What follows are calculated net spin moments per atom for 12 crystals that contain manganese. I did the calculations in VASP at the PBEsol level. The mean atomic mass is not something I calculated. It follows directly from the formula.

```
crystal     structure  mean atomic mass (u)  net moment per atom (μB)
Mn3ZnF8         P-42m                    32                       0.4
Mn2SiB         Pmn2_1                    37                       0.8
Nb4MnC2S4        P2/m                    53                       0.2
Mn3GaCo3Si       P4mm                    55                       1.0
Mn2GaCo4Si     P4/nmm                    55                       1.1
Mn2AlAs3        P-6m2                    60                       1.0
LuMnCoSi2       I-4m2                    69                       0.2
MnCo2WP2       Pmn2_1                    70                       0.5
Mn3Ni2Pt         Pmma                    80                       2.1
Mn2CuIr          C2/m                    91                       0.0
MnCu2GeTe4      I-42m                    96                       0.5
MnPd5            Cmmm                    98                       0.8
```

In this table, net spin moment per atom does not follow mean atomic mass in any consistent direction.

Calculations of this kind do not tell us whether all of these crystals can actually be made, and some of them exist only on paper.